**Table of maximum atomic spin moment and distance to the site's neighbours for vanadium-doped crystals**

Below are 8 vanadium-doped crystals. Their maximum atomic spin moment and distance to the site's neighbours come from calculations with r2SCAN+rVV10 in the unnamed plane-wave code.

```
crystal,crystal structure,defect,max. spin moment of an atom (μB),mean distance to neighbours (Å)
ZrTiO4,P2/c,"V-doped, cell of 36 atoms",0.72,1.965
PbTiO3,P4mm,"V-doped, cell of 40 atoms",0.75,1.904
SiC,zinc blende,"V-doped, cell of 54 atoms",0.82,1.958
Ca2SnO4,Pbam,"V-doped, cell of 28 atoms",0.84,1.996
IrO2,P4_2/mnm,"V-doped, cell of 24 atoms",1.01,1.936
GaP,zinc blende,"V-doped, cell of 54 atoms",1.74,2.363
Ge2Sb2Te5,P-3m1,"V-doped, cell of 36 atoms",2.67,2.870
PbTe,rock salt,"V-doped, cell of 32 atoms",2.84,3.001
```

In most cases, a larger maximum atomic spin moment goes with a larger distance to the site's neighbours. There may be exceptions. V-doped IrO2 and V-doped ZrTiO4 go against this trend. The maximum atomic spin moment of V-doped IrO2 is larger (1.01 μB against 0.72 μB). But its distance to the site's neighbours is smaller (1.936 Å against 1.965 Å). The mean distance to the site's neighbours is 1.950 Å for the 4 crystals that contain oxygen. It is 2.548 Å for the other crystals. The distance to the site's neighbours is largest for V-doped PbTe, at 3.001 Å. It is smallest for V-doped PbTiO3, at 1.904 Å.